How point defects in crystals that contain molybdenum differ in maximum shift of a host atom and outward shift of the neighbours

Here are 11 point defects in crystals that contain molybdenum, with their maximum shift of a host atom and outward shift of the neighbours as calculated with rVV10 using the unnamed plane-wave code.

| crystal | crystal structure | defect | max. shift of a host atom (Å) | mean outward shift of neighbours (Å) |
|---|---|---|---|---|
| MoSe2 | R3m | Mo vacancy, cell of 35 atoms | 0.04 | -0.02 |
| TaWMo2S8 | Pmm2 | W-on-S antisite (next to 1 Mo and 2 W), cell of 24 atoms | 0.30 | -0.20 |
| Mo4Te5S3 | Cm | Te vacancy (site 3 of 5), cell of 23 atoms | 0.09 | -0.07 |
| WMoTe3S | P3m1 | Mo vacancy, cell of 23 atoms | 0.17 | -0.01 |
| WMo2Te4Se2 | P-6m2 | Mo vacancy, cell of 35 atoms | 0.25 | -0.08 |
| ReMo3Te8 | Pmm2 | Mo-on-Te antisite (site 4 of 4), cell of 24 atoms | 0.23 | -0.18 |
| PtMo3Se8 | Pmm2 | Se vacancy (site 1 of 4), cell of 23 atoms | 0.17 | 0.01 |
| NbMoS4 | P-6m2 | Nb-on-Mo antisite, cell of 24 atoms | 0.03 | 0.03 |
| MoSeS | Pnma | Mo vacancy, cell of 23 atoms | 0.55 | 0.03 |
| WMo3Te5S3 | Cm | Mo vacancy (site 1 of 3), cell of 23 atoms | 0.44 | -0.01 |
| Ta2MoTe2Se4 | P3m1 | Ta-on-Mo antisite, cell of 36 atoms | 0.14 | 0.06 |

Looking at outward shift of the neighbours alone, the Ta-on-Mo antisite in Ta2MoTe2Se4 leads with 0.06 Å, and the W-on-S antisite in TaWMo2S8 trails with -0.20 Å. As for maximum shift of a host atom and outward shift of the neighbours, the table gives no sign that one tracks the other. For outward shift of the neighbours, the 5 crystals that contain selenium average 0.00 Å, against -0.07 Å for the others.